In the table that follows, 8 crystals that contain phosphorus are listed together with their effective hole mass and band gap, as calculated with r2SCAN+D3(BJ) in GPAW. The structures used here had previously been relaxed with PBEsol. No calculation enters the mean atomic mass, which is fixed by the formula of each crystal.

| crystal | structure | mean atomic mass (u) | hole mass (mₑ) | band gap (eV) |
|---|---|---|---|---|
| Ga3AsP2 | Imm2 | 58 | 0.23 | 1.740 |
| Al3Ga3As4P2 | Cm | 54 | 0.23 | 1.728 |
| ZnGeP2 | I-42d | 50 | 0.23 | 1.403 |
| GaBSbP | P3m1 | 58 | 0.24 | 0.898 |
| CaBe2P2 | P-3m1 | 24 | 0.27 | 0.994 |
| Al4As3P | P-43m | 45 | 0.29 | 1.698 |
| Al3As2P | I-4m2 | 44 | 0.30 | 1.805 |
| Al3InP4 | P-4m2 | 40 | 0.34 | 1.874 |

- In general, a larger effective hole mass is accompanied by a lower mean atomic mass, although the relation is not strict.
- Comparison of GaBSbP with ZnGeP2 shows a departure from this pattern. The effective hole mass of GaBSbP is larger (0.24 mₑ compared with 0.23 mₑ), whereas its mean atomic mass is higher (58 u compared with 50 u).
- The 3 crystals that contain gallium have a mean effective hole mass of 0.23 mₑ, while the mean for the remaining crystals is 0.29 mₑ.